Consider the following 12 crystals that contain silicon. Their density and mean nearest-neighbour distance were calculated using GPAW at the PBE level, and the results are given in the table. Unlike the other columns, the mean atomic mass needs no calculation beyond the formula itself.

```
crystal            mean atomic mass (u)  density (g/cm³)  mean nearest-neighbour distance (Å)
SiGe (R3)                            50            4.230                                2.434
CeCo2Si2 (I4/mmm)                    63            6.836                                2.451
TaSiC2 (P6_3mc)                      58            7.771                                1.970
HfSi7C8 (P3m1)                       29            4.361                                1.920
SrZrPd4Si4 (P4mm)                    72            6.770                                2.559
Ti3SiO8 (Cmmm)                       25            4.135                                1.878
TiSi (I-4m2)                         38            3.936                                2.517
V2Mo8Si3Ge3 (C2)                     73            8.381                                2.535
Pt3Si7 (Im-3m)                       78            8.018                                2.492
Zn2GaSi (Heusler)                    57            5.656                                2.793
Ni2Si3 (P-3m1)                       40            5.178                                2.344
Ge2SiN4 (R3m)                        33            5.626                                1.886
```

The mean nearest-neighbour distance is largest for Zn2GaSi (2.793 Å) and smallest for Ti3SiO8 (1.878 Å). Crystals with a higher mean atomic mass tend, on the whole, to have a larger mean nearest-neighbour distance as well. Compare TaSiC2 with TiSi: TaSiC2 has the higher mean atomic mass, 58 u as against 38 u, and yet its mean nearest-neighbour distance (1.970 Å) is smaller than that of TiSi (2.517 Å).